# Band gap, ionisation energy, electron affinity and mean nearest-neighbour distance of sheets that contain molybdenum

The following table covers 11 sheets that contain molybdenum and gives their band gap, ionisation energy, electron affinity and mean nearest-neighbour distance as calculated with r2SCAN+rVV10 in the unnamed plane-wave code.

```
crystal           form  band gap (eV)  ionisation energy (eV)  electron affinity (eV)  mean nearest-neighbour distance (Å)
WMoSe4    single layer          1.606                    5.47                     3.9                               2.5260
CoMoTeO6      2 layers          1.575                    6.50                     4.9                               1.8476
Mo3Se2S4  single layer          1.711                    5.94                     4.2                               2.4293
ZnMoO4    single layer          3.353                    7.97                     4.6                               1.8293
MoS2      single layer          1.765                    6.16                     4.4                               2.4030
MoTe2         4 layers          0.969                    4.97                     4.0                               2.7202
MoO3          3 layers          2.272                    8.86                     6.6                               1.7548
MoSeS         2 layers          1.234                    5.52                     4.3                               2.4413
MoTe4Br       2 layers          1.155                    5.16                     4.0                               2.7552
MoSe2         4 layers          1.114                    5.25                     4.1                               2.5273
WMoTe4        3 layers          1.146                    4.98                     3.8                               2.7195
```

ZnMoO4 has the largest band gap in the table, at 3.353 eV, and MoTe2 the smallest, at 0.969 eV. Crystals with a larger band gap mostly have a higher ionisation energy as well. Mo3Se2S4 and CoMoTeO6 go the other way. Mo3Se2S4 has the larger band gap, 1.711 eV against 1.575 eV, and still its ionisation energy is lower, 5.94 eV against 6.50 eV.